**Crystals of three elements: band gap and effective electron mass**

Calculations with LDA in GPAW 26.7.0 gave the band gap and effective electron mass listed here. The table holds 11 crystals of three elements. The atomic positions and cells were first relaxed with r2SCAN.

```
crystal	structure	band gap (eV)	electron mass (mₑ)
AlGa4As5	Cm	0.6	0.04
MgCd4S5	I-4	1.2	0.14
K6ZnTe4	P6_3mc	1.4	0.24
GeSnN2	Ima2	0.8	0.27
Sn2SeS3	C2	1.6	0.31
CsBaBr3	Pnma	4.0	0.34
Al3InO6	R3	3.7	0.37
YGaO3	C2/m	3.3	0.39
BaLi2O2	I4_1/amd	2.7	0.41
GeC3O8	C2	4.3	0.91
TiSiO4	F-43m	3.9	3.48
```

The band gap ranges from 0.6 eV for AlGa4As5 to 4.3 eV for GeC3O8. There is a tendency here. A larger band gap mostly means a larger effective electron mass. Compare CsBaBr3 with BaLi2O2. CsBaBr3 has the larger band gap: 4.0 eV against 2.7 eV. Its effective electron mass is smaller, though: 0.34 mₑ against 0.41 mₑ. Split the table in two. The 5 crystals that contain oxygen have a mean band gap of 3.6 eV. The rest have a mean of 1.6 eV.